The following table covers 9 crystals that contain niobium. It shows their calculated volume per atom, transverse speed of sound and bulk modulus, obtained with PET-OMAD-S in UPET. The mean atomic mass follows from the formula alone. No calculation of the crystal is needed for it.

```
crystal                    mean atomic mass (u)  volume per atom (Å³)  transverse speed of sound (km/s)  bulk modulus (GPa)
TiNbC2 (I4_1/amd)                          41.2                 10.47                             4.875              254.92
Nb3VC2N2 (R3m)                             47.7                 10.28                             4.068              287.61
NbC (zinc blende)                          52.5                 13.85                             2.958              206.25
Li3NbTe3S (R3m)                            66.1                 31.73                             1.140                8.98
NbPbO3 (cubic perovskite)                  69.6                 13.23                             2.558              176.82
Ta2NbN3 (R32)                              82.8                 10.65                             3.906              309.23
TaNb3Se6 (Pm)                              93.3                 19.56                             2.273               85.11
Nb2Mo (Fmmm)                               93.9                 16.73                             2.177              178.62
ScNbGe2Te8 (Cm)                           108.7                 27.57                             1.630               29.30
```

Of all the crystals here, Ta2NbN3 has the highest bulk modulus, with 309.23 GPa. The lowest bulk modulus is found for Li3NbTe3S, with 8.98 GPa. The bulk modulus and the volume per atom tend to move in opposite directions. A crystal with a higher bulk modulus usually has a smaller volume per atom. The tendency does not hold everywhere. Take NbC and NbPbO3. The bulk modulus of NbC is 206.25 GPa and that of NbPbO3 is 176.82 GPa, so NbC has the higher bulk modulus. Even so, the volume per atom of NbC is larger than that of NbPbO3, 13.85 Å³ compared with 13.23 Å³. Averaged over the 3 crystals that contain carbon, the bulk modulus is 249.59 GPa. Averaged over all other crystals, it is 131.34 GPa. Calculations of this kind do not show whether all of these crystals can be made. Some of them exist only on paper.